Using RPBE in VASP, we calculated the lattice parameter a and formation energy of 6 crystals of space group F-43m, and the results are collected in the table below. Unlike the other columns, the mean atomic mass was not calculated but simply read off the chemical formula.

\begin{tabular}{lrrr}
\hline
crystal & mean atomic mass (u) & a (Å) & formation energy (eV/atom) \\
\hline
AlCu2Mo & 63 & 6.1038 & 0.17 \\
CoW2Si & 114 & 6.0970 & 0.13 \\
CoRe2Si & 115 & 6.0112 & 0.07 \\
AlCu2Ru & 64 & 5.9684 & -0.15 \\
AlNiCu2 & 53 & 5.8441 & -0.26 \\
Ti2CoSi & 46 & 6.0680 & -0.34 \\
\hline
\end{tabular}

No crystal in the table has a formation energy above that of AlCu2Mo, which comes to 0.17 eV/atom, and none falls below that of Ti2CoSi, at −0.34 eV/atom. On the whole, crystals with a higher formation energy also have a larger lattice parameter a, though the rule is not strict. The comparison of AlCu2Ru with Ti2CoSi goes against the trend. With −0.15 eV/atom to −0.34 eV/atom, AlCu2Ru has the higher formation energy, but with 5.9684 Å to 6.0680 Å, its lattice parameter a is the smaller of the two.